We report the effective electron mass and Poisson's ratio of 12 crystals that contain tin. The values were obtained from PBE calculations in SIESTA 5.4.2.

| crystal | electron mass (mₑ) | Poisson's ratio |
|---|---|---|
| SnC (zinc blende) | 0.1 | 0.210 |
| SrSnO3 (cubic perovskite) | 0.1 | 0.229 |
| HfZn4SnO8 (F-43m) | 0.2 | 0.361 |
| Sn3N4 (I-43d) | 0.2 | 0.282 |
| Mg2SnO4 (spinel) | 0.2 | 0.294 |
| BaSnS2 (R-3m) | 0.3 | 0.275 |
| Si4SnC5 (I-4m2) | 0.3 | 0.178 |
| Mg4SiSnO8 (F-43m) | 0.3 | 0.274 |
| Na2Sn2O3 (R-3m) | 0.3 | 0.257 |
| HfSi2SnO8 (I-4m2) | 0.4 | 0.298 |
| SnPbBi2O6 (R-3) | 0.6 | 0.286 |
| SrTi2SnO6 (Fm-3m) | 0.6 | 0.259 |

The effective electron mass does not follow the Poisson's ratio in any clear way here.